**Point defects in crystals that contain oxygen: outward shift of the neighbours, maximum shift of a host atom and defect formation energy**

For 9 point defects in crystals that contain oxygen I calculated the outward shift of the neighbours, maximum shift of a host atom and defect formation energy with MACE-MPA-0+D3(BJ), using MACE 0.3.16, and collected the results below.

```
crystal    crystal structure                                               defect  mean outward shift of neighbours (Å)  max. shift of a host atom (Å)  defect formation energy (eV)
Na2O            antifluorite                         Na vacancy, cell of 47 atoms                                   0.2                          0.244                          -0.7
ZrHfO4                  Pmmn                  Zr-on-Hf antisite, cell of 48 atoms                                   0.0                          0.032                           0.6
ZrHf3O8                 Pmm2    Zr-on-Hf antisite (site 1 of 2), cell of 24 atoms                                   0.0                          0.030                           0.6
Li2TaNbO6                 R3    Nb-on-Li antisite (site 2 of 2), cell of 40 atoms                                   0.0                          0.176                           2.4
SrTiO3      cubic perovskite                          O vacancy, cell of 34 atoms                                   0.1                          0.204                           5.0
MgZnCdO3                P3m1  O vacancy (next to 1 Mg and 3 Zn), cell of 23 atoms                                   0.0                          0.069                           5.0
HfGeO4                  Cmmm                  Ge-on-Hf antisite, cell of 24 atoms                                  -0.1                          0.133                           5.8
CaTiSiO5                C2/c                         Ca vacancy, cell of 31 atoms                                   0.1                          0.186                           9.2
Hf2SiGeO8              I-4m2           Hf vacancy (site 1 of 2), cell of 35 atoms                                   0.1                          0.191                          18.1
```

Outward shift of the neighbours and maximum shift of a host atom tend to move together here. The crystals with a larger outward shift of the neighbours mostly show a larger maximum shift of a host atom. This does not hold for the Zr-on-Hf antisite in ZrHf3O8 and the Ge-on-Hf antisite in HfGeO4, though: the outward shift of the neighbours of the Zr-on-Hf antisite in ZrHf3O8 is larger (0.0 Å compared with -0.1 Å), yet its maximum shift of a host atom is smaller than that of the Ge-on-Hf antisite in HfGeO4 (0.030 Å compared with 0.133 Å). For the 4 crystals that contain hafnium, the maximum shift of a host atom averages 0.097 Å. The others average 0.176 Å. The maximum shift of a host atom runs from 0.030 Å for the Zr-on-Hf antisite in ZrHf3O8 up to 0.244 Å for the Na vacancy in Na2O.